# Crystals that contain sulfur and their band gap, effective hole mass and volume per atom

For 10 crystals that contain sulfur, we compute the band gap, effective hole mass and volume per atom with PBE, using Quantum ESPRESSO 7.5, and collect the results in the table below. The formula of each crystal fixes its mean atomic mass, so this column is not a result of the calculations.

```
crystal            band gap (eV)  hole mass (mₑ)  mean atomic mass (u)  volume per atom (Å³)
ZnHgS2 (P6_3mc)              0.4             0.2                    83                23.358
Mg2Zn3SeS4 (R3m)             1.8             0.6                    45                21.945
PtSn3S8 (R-3m)               1.0             1.6                    67                23.744
Zn5Se3S2 (I-4m2)             1.4             0.3                    63                22.099
TiSnS4 (I-4m2)               0.5             1.2                    49                24.485
Zn3Te2S (Cm)                 0.6             0.2                    81                26.162
Hg4PbS5 (Imm2)               0.7             1.7                   117                28.643
Li3PS4 (I-42m)               2.8             1.4                    23                19.859
KSbS2 (C2/c)                 1.6             1.1                    56                30.845
Pb6TeSe4S (P-6m2)            0.9             0.4                   143                37.214
```

Of all the crystals here, Pb6TeSe4S shows the largest volume per atom, at 37.214 Å³, while Li3PS4 shows the smallest volume per atom, at 19.859 Å³. As a rule, the table shows a higher mean atomic mass for crystals whose volume per atom is larger. KSbS2 does not follow this trend. Its volume per atom is larger than that of ZnHgS2 (30.845 Å³ against 23.358 Å³), but its mean atomic mass is lower (56 u against 83 u). TiSnS4 and Zn5Se3S2 also break the trend. The volume per atom of TiSnS4 is larger (24.485 Å³ versus 22.099 Å³), yet TiSnS4 has a lower mean atomic mass, 49 u against 63 u.

PBE usually gives volumes slightly larger than measured, and so densities slightly too low.